Crystals that contain hafnium, with computed minimum direct gaps

For 9 crystals that contain hafnium, the minimum direct gaps were calculated with LDA, using GPAW 26.7.0, and the results are collected in the following table. All structures used here had been relaxed beforehand, with PBE. The mean atomic mass is not a result of the calculations but follows directly from the chemical formula.

```
crystal             mean atomic mass (u)  minimum direct gap (eV)
HfO2 (P4_2/nmc)                    70.16                     4.56
HfTeO4 (Cmmm)                      61.68                     1.75
Hf3GeO8 (P2/m)                     61.34                     2.08
HfSnO4 (P2_1/c)                    60.20                     2.24
HfMoO5 (Pm)                        50.63                     0.93
HfSiO4 (F-43m)                     45.10                     4.70
HfSiGe2O6 (P4/mmm)                 44.78                     1.30
HfGe3F10 (Pmmm)                    41.88                     2.94
Mg2HfGeO6 (R3)                     39.57                     3.91
```

The mean atomic mass and the minimum direct gap appear to vary independently of each other in this set.